The table lists the mean nearest-neighbour distance and surface energy of 19 films with (010) faces, calculated with PET-MAD-S 1.6 in UPET 0.3.1.

```
crystal        crystal structure    film  mean nearest-neighbour distance (Å)  surface energy (J/m²)
VTlO3(010)                  Pbcm   5.5 Å                                1.855                    0.3
Nb2O5(010)                  Pmmn   6.4 Å                                1.865                    0.8
TiNbO4(010)                 Cmmm  10.0 Å                                1.928                    0.7
ZrHfNbN3(010)               Imm2   9.0 Å                                2.180                    1.3
ZnP2(010)                 Pna2_1   5.1 Å                                2.229                    0.9
CuSbS2(010)                 Pnma   9.6 Å                                2.290                    0.3
AlGaInP3(010)                 Cm   8.0 Å                                2.369                    0.8
Pt3Ge(010)                  C2/m   3.9 Å                                2.398                    1.8
AgBiS(010)                  Pnma   8.8 Å                                2.486                    0.4
Nb2AsP(010)                 Imm2   6.9 Å                                2.511                    2.5
Ta2AsP(010)                 Imm2   8.5 Å                                2.519                    2.7
W3Si5Ge(010)                  Cm   6.8 Å                                2.556                    2.1
Ga3Bi2As(010)               Imm2  13.0 Å                                2.559                    0.4
TiGa6W(010)                 C2/m   5.7 Å                                2.619                    1.5
Cd2TeSe(010)              Pmn2_1   8.9 Å                                2.677                    0.3
TiTaAl4(010)                Amm2   7.7 Å                                2.725                    2.0
Ag2Te(010)                P2_1/c   6.6 Å                                2.728                    0.2
TlBiCl4(010)                Cmmm  20.2 Å                                2.794                    0.0
GaAlSb2(010)                  Cm   5.6 Å                                2.807                    0.3
```

The surface energy and the mean nearest-neighbour distance show no clear relation in this set. The highest surface energy in the set belongs to Ta2AsP(010), at 2.7 J/m², while TlBiCl4(010) has the lowest surface energy, at 0.0 J/m². The mean surface energy is 1.9 J/m² among the 3 crystals that contain arsenic and 0.9 J/m² among the rest.